**Gallium-doped crystals that contain oxygen compared by distance to the site's neighbours, maximum gap near the Fermi level, maximum atomic spin moment and change in volume per atom**

The values in the following table, the distance to the site's neighbours, maximum gap near the Fermi level, maximum atomic spin moment and change in volume per atom of 7 gallium-doped crystals that contain oxygen, were obtained from r2SCAN calculations in VASP.

```
crystal	crystal structure	defect	mean distance to neighbours (Å)	max. gap near the Fermi level (eV)	max. spin moment of an atom (μB)	change in volume (%)
SiO2	P3_121	Ga-doped, cell of 27 atoms	1.814	5.886	0.20	3.4
MgSiO3	Cmcm	Ga-doped, cell of 30 atoms	1.956	5.389	0.11	3.1
BeO	P4_2/mnm	Ga-doped, cell of 32 atoms	1.970	5.000	0.33	5.9
KAlSiO4	P31c	Ga-doped, cell of 42 atoms	1.821	4.946	0.18	2.3
TiO2	Fd-3m	Ga-doped, cell of 24 atoms	1.825	3.839	0.11	0.1
Na2CdSiO4	C222_1	Ga-doped, cell of 32 atoms	1.845	2.764	0.16	1.4
Sr2MnO4	I4/mmm	Ga-doped, cell of 28 atoms	1.970	1.232	2.74	1.4
```

- On the whole, the change in volume per atom is larger where the maximum gap near the Fermi level is larger, although the rule is not strict.
- Not every pair fits, however. Compared with Ga-doped Sr2MnO4, Ga-doped TiO2 has the larger maximum gap near the Fermi level, 3.839 eV against 1.232 eV, and still its change in volume per atom of 0.1 % is smaller than the 1.4 % of Ga-doped Sr2MnO4.
- The comparison of Ga-doped BeO with Ga-doped KAlSiO4 shows that a similar maximum gap near the Fermi level (5.000 eV and 4.946 eV) does not imply a similar change in volume per atom (5.9 % and 2.3 %).